The table below lists the change in volume per atom and distance to the site's neighbours of 12 point defects in crystals that contain tantalum, calculated with r2SCAN in VASP.

<table>
<tr><th>crystal</th><th>crystal structure</th><th>defect</th><th>change in volume (%)</th><th>mean distance to neighbours (Å)</th></tr>
<tr><td>Ta3Nb3B4C2</td><td>P-3m1</td><td>Cl-doped, cell of 36 atoms</td><td>3.35</td><td>2.581</td></tr>
<tr><td>Li2TaNbO6</td><td>R3</td><td>Ni-doped, cell of 40 atoms</td><td>0.50</td><td>2.097</td></tr>
<tr><td>TaW2MoN4</td><td>P-3m1</td><td>V-doped, cell of 32 atoms</td><td>−1.13</td><td>2.155</td></tr>
<tr><td>TiTaAl12Mo2</td><td>I4/mmm</td><td>Ga-doped, cell of 32 atoms</td><td>0.04</td><td>2.787</td></tr>
<tr><td>TaRuSb</td><td>half-Heusler</td><td>Mn-doped, cell of 24 atoms</td><td>−0.78</td><td>2.615</td></tr>
<tr><td>Ta2O5</td><td>Cmmm</td><td>5% F</td><td>0.38</td><td>2.034</td></tr>
<tr><td>Ta3AlC2</td><td>P6_3/mmc</td><td>25% Cd</td><td>1.61</td><td>3.083</td></tr>
<tr><td>TaWSi2C4</td><td>P3m1</td><td>N-doped, cell of 32 atoms</td><td>−0.69</td><td>1.990</td></tr>
<tr><td>TaP</td><td>I4_1md</td><td>Sc-doped, cell of 36 atoms</td><td>0.71</td><td>2.575</td></tr>
<tr><td>TaWO4</td><td>Cmmm</td><td>N-doped, cell of 24 atoms</td><td>0.35</td><td>1.993</td></tr>
<tr><td>Ta3NbSi4C8</td><td>P3m1</td><td>8.33% Sb</td><td>1.71</td><td>2.146</td></tr>
<tr><td>Hf4TaC5</td><td>I4/m</td><td>5% Cl</td><td>2.29</td><td>2.535</td></tr>
</table>

Reading down the distance to the site's neighbours column, the largest value is that of Ta3AlC2 with 25% Cd, 3.083 Å, and the smallest value is that of N-doped TaWSi2C4, 1.990 Å. Knowing the distance to the site's neighbours of a crystal in this table says little about its change in volume per atom. Compare V-doped TaW2MoN4 and Ta3NbSi4C8 with 8.33% Sb. Their distances to the site's neighbours are close (2.155 Å and 2.146 Å), while their changes in volume per atom are not (−1.13 % and 1.71 %).